# Table: densities of crystals of two elements

For 9 crystals of two elements, the table lists densities. These are calculated values, obtained with PBE in SIESTA. The mean atomic mass follows from the formula alone and needs no calculation of this kind.

| crystal | density (g/cm³) | mean atomic mass (u) |
|---|---|---|
| Tl2S (CdI2 type) | 8.8 | 147 |
| InTe (rock salt) | 6.3 | 121 |
| LaTe (rock salt) | 6.2 | 133 |
| Fe2O3 (R-3c) | 6.0 | 32 |
| CuO (P4_2/mmc) | 5.9 | 40 |
| TaF3 (ReO3 type) | 5.5 | 59 |
| BN (zinc blende) | 3.3 | 12 |
| SiO2 (P6_222) | 2.4 | 20 |
| AlCl (rock salt) | 1.7 | 31 |

On the whole, crystals with a higher mean atomic mass also have a higher density, though not without exceptions. TaF3 has a higher mean atomic mass than Fe2O3 (59 u against 32 u), but its density, 5.5 g/cm³, is lower than that of Fe2O3, 6.0 g/cm³. Although the atoms of TaF3 are heavier than those of Fe2O3, it is still less dense, because its volume per atom is larger: 17.8 Å³ compared with 8.8 Å³. The density is highest for Tl2S, at 8.8 g/cm³, and lowest for AlCl, at 1.7 g/cm³.